### Values of density and elastic constant C13 calculated for crystals of three elements

Calculations with PET-MAD-S 1.6, carried out in UPET, provided the density and elastic constant C13 of the 6 crystals of three elements given in the table.

```
crystal    structure  density (g/cm³)  C13 (GPa)
GaInN2          P3m1             6.56       93.5
TiRu2Mo       P4/mmm             9.84      163.7
Al5In2As7      I-4m2             4.32       48.6
HfTiN2           R3m             7.93      122.1
In3SbAs2       I-4m2             5.59       41.3
GaInN2         P-4m2             6.60      131.2
```

The densities and elastic constants C13 in the table are broadly correlated: crystals with a higher density mostly show a higher elastic constant C13. Counter to this tendency, the elastic constant C13 of HfTiN2 (122.1 GPa) is lower than that of GaInN2 (P-4m2) (131.2 GPa), even though the density of HfTiN2 is higher (7.93 g/cm³ vs 6.60 g/cm³).